The table below covers 18 point defects in crystals that contain silicon. Its columns give the density of states near the Fermi level and change in volume per atom. None of these values was measured. They come from r2SCAN calculations in VASP.

```
crystal      crystal structure                                            defect  DOS within 0.4 eV of the Fermi level (states/eV per atom)  change in volume (%)
Si3Sn                     Pmma                                            25% Ga                                                      0.061                 −2.95
ZrSi                      Pnma  25% Nb, −0.75% biaxial strain in the (010) plane                                                      0.369                 −1.89
BaPtSi3                   I4mm                        Sr-doped, cell of 25 atoms                                                      0.306                 −1.21
Si7Ge                       R3                        Ga-doped, cell of 32 atoms                                                      0.106                 −0.13
NbSi2                   P6_222                                          16.7% Ta                                                      0.300                 −0.12
PdSi                     P2_13                        Ga-doped, cell of 32 atoms                                                      0.346                 −0.06
PdPtSi2                 Pmc2_1                                            25% Zn                                                      0.273                  0.17
Ti3Co3SiGe2                P-6                        Al-doped, cell of 27 atoms                                                      0.656                  0.21
Ta2NbSi6                  C222                                          4.17% Al                                                      0.286                  0.50
PdPt2IrSi4                  Pm                                          6.25% Ge                                                      0.223                  0.58
SiC                       Imm2                        Ga-doped, cell of 30 atoms                                                      0.141                  0.90
NbSiC2                    P3m1                        Zr-doped, cell of 36 atoms                                                      0.317                  0.92
CaSi2                     R-3m                        Sr-doped, cell of 36 atoms                                                      0.243                  0.97
Ti4AlSi3                I4/mmm                                          16.7% As                                                      0.568                  1.48
TiNbSi4                   F222                                            25% Zr                                                      0.263                  2.06
WSi3C4                    P3m1                                          16.7% Al                                                      0.261                  2.07
CoNi2PtSi4                  Pm                                            25% Ga                                                      0.334                  2.77
NiSi                     P2_13                                          12.5% Sn                                                      0.346                  6.02
```

Knowing the density of states near the Fermi level of a crystal in this table does not tell you much about its change in volume per atom. NiSi with 12.5% Sn has the largest change in volume per atom in the table, at 6.02 %. Si3Sn with 25% Ga has the smallest change in volume per atom, at −2.95 %.